Crystals of space group P-3m1: density and minimum direct gap

Listed below are the density and minimum direct gap of 13 crystals of space group P-3m1. The numbers come from calculations with PBEsol as the method and VASP as the code.

```
crystal     density (g/cm³)  minimum direct gap (eV)
Mg4ZnCdO6             5.128                     2.19
Li2ZnO2               4.271                     3.25
Ba3SeS2               4.682                     2.05
Cs2PtGe2              4.535                     0.28
ScTlMo2O8             4.402                     3.50
Sr2CaS3               3.416                     2.81
Rb2PdC2               3.874                     1.49
CaMg2N2               2.976                     2.13
SrCa2P2               2.747                     1.84
Rb2CuAsCl6            3.409                     1.46
CsAu3O2               8.233                     1.75
CaBe2Sb2              4.633                     0.98
KNaSeO4               3.187                     3.58
```

The highest density in this set belongs to CsAu3O2 (8.233 g/cm³) and the lowest to SrCa2P2 (2.747 g/cm³). For this set of crystals, knowing the density says little about the minimum direct gap.